Computed mean nearest-neighbour distance, electron mean free path at 300 K, electron–phonon coupling constant and basal-plane Drude plasma energy in crystals of space group P6_3/mmc

Here I collect 12 crystals of space group P6_3/mmc together with their mean nearest-neighbour distance, electron mean free path at 300 K, electron–phonon coupling constant and basal-plane Drude plasma energy. All values come from my own r2SCAN calculations in the unnamed code.

```
crystal  mean nearest-neighbour distance (Å)  electron mean free path at 300 K (nm)  electron–phonon coupling λ  basal-plane Drude plasma energy (eV)
OsB2                                    1.98                                   3.77                         0.7                                   3.1
ReB2                                    1.96                                  17.68                         0.2                                   4.6
Au                                      2.89                                  27.48                         0.2                                   9.1
Cd                                      3.00                                  10.64                         0.7                                   7.9
Hf2S                                    2.63                                   5.94                         0.3                                   3.0
SrPtAs                                  2.75                                   3.06                         0.8                                   5.8
Rh                                      2.69                                   5.68                         0.5                                   8.2
Ti2In                                   2.77                                   1.71                         0.8                                   2.5
Zr2S                                    2.65                                   5.51                         0.3                                   2.6
LaZnSi                                  2.71                                   3.47                         0.5                                   3.7
Cu                                      2.53                                  36.28                         0.1                                   8.9
Ti2Al                                   2.67                                   2.51                         0.5                                   2.9
```

As a rough rule, the longer the electron mean free path at 300 K, the smaller the electron–phonon coupling constant, with some exceptions. Not every pair fits. For Cd and Zr2S the electron mean free path at 300 K is 10.64 nm and 5.51 nm, the electron–phonon coupling constant 0.7 and 0.3, so Cd has the larger electron–phonon coupling constant in spite of its longer electron mean free path at 300 K. OsB2 and Ti2Al break the tendency too. I get a longer electron mean free path at 300 K for OsB2 (3.77 nm, compared with 2.51 nm for Ti2Al), but the electron–phonon coupling constant of OsB2 is larger, at 0.7 compared with 0.5.